### Calculated formation energies for crystals of space group Pm

Here you find calculated formation energies for 16 crystals of space group Pm. The method is LDA, and the program is GPAW 26.7.0. The mean atomic mass does not come from the calculations. You can get it from the formula alone.

```json
[
  {"crystal": "Ga3Au2Ir2Si3", "formation energy (eV/atom)": -0.26, "mean atomic mass (u)": 107.2},
  {"crystal": "Zn5CdHg2Te8", "formation energy (eV/atom)": -0.32, "mean atomic mass (u)": 116.3},
  {"crystal": "Zn5CdHg2S8", "formation energy (eV/atom)": -0.70, "mean atomic mass (u)": 68.6},
  {"crystal": "TaSiC2", "formation energy (eV/atom)": 0.06, "mean atomic mass (u)": 58.3},
  {"crystal": "Ni2PdIrGe4", "formation energy (eV/atom)": -0.41, "mean atomic mass (u)": 88.3},
  {"crystal": "Al5Ga2In3As10", "formation energy (eV/atom)": -0.35, "mean atomic mass (u)": 68.4},
  {"crystal": "CoNi2PdGe4", "formation energy (eV/atom)": -0.40, "mean atomic mass (u)": 71.7},
  {"crystal": "Zr3HfSi4", "formation energy (eV/atom)": -1.00, "mean atomic mass (u)": 70.6},
  {"crystal": "AlGa2In3Sb6", "formation energy (eV/atom)": -0.10, "mean atomic mass (u)": 103.5},
  {"crystal": "Ni2Pd2Si3Ge", "formation energy (eV/atom)": -0.52, "mean atomic mass (u)": 60.9},
  {"crystal": "MgCd2HgTe4", "formation energy (eV/atom)": -0.43, "mean atomic mass (u)": 120.0},
  {"crystal": "Zn5Cd2HgS8", "formation energy (eV/atom)": -0.75, "mean atomic mass (u)": 63.0},
  {"crystal": "NiCu2Sn", "formation energy (eV/atom)": -0.09, "mean atomic mass (u)": 76.1},
  {"crystal": "Al3Ga3Au2Ir2", "formation energy (eV/atom)": -0.51, "mean atomic mass (u)": 106.8},
  {"crystal": "FeCoPd2B4", "formation energy (eV/atom)": -0.28, "mean atomic mass (u)": 46.4},
  {"crystal": "Zn5CdHg2Se8", "formation energy (eV/atom)": -0.52, "mean atomic mass (u)": 92.0}
]
```

TaSiC2 has the highest formation energy in the table, with 0.06 eV/atom. Zr3HfSi4 has the lowest formation energy, with −1.00 eV/atom. Mean atomic mass and formation energy seem unrelated in this set of crystals. Neither follows the other in a clear way. CoNi2PdGe4 and Zr3HfSi4 have almost the same mean atomic mass, 71.7 u and 70.6 u. Their formation energy differs clearly: −0.40 eV/atom for CoNi2PdGe4, −1.00 eV/atom for Zr3HfSi4. Going down a group gives this series: Zn5CdHg2S8 −0.70 eV/atom, Zn5CdHg2Se8 −0.52 eV/atom, Zn5CdHg2Te8 −0.32 eV/atom. The formation energy grows with every step.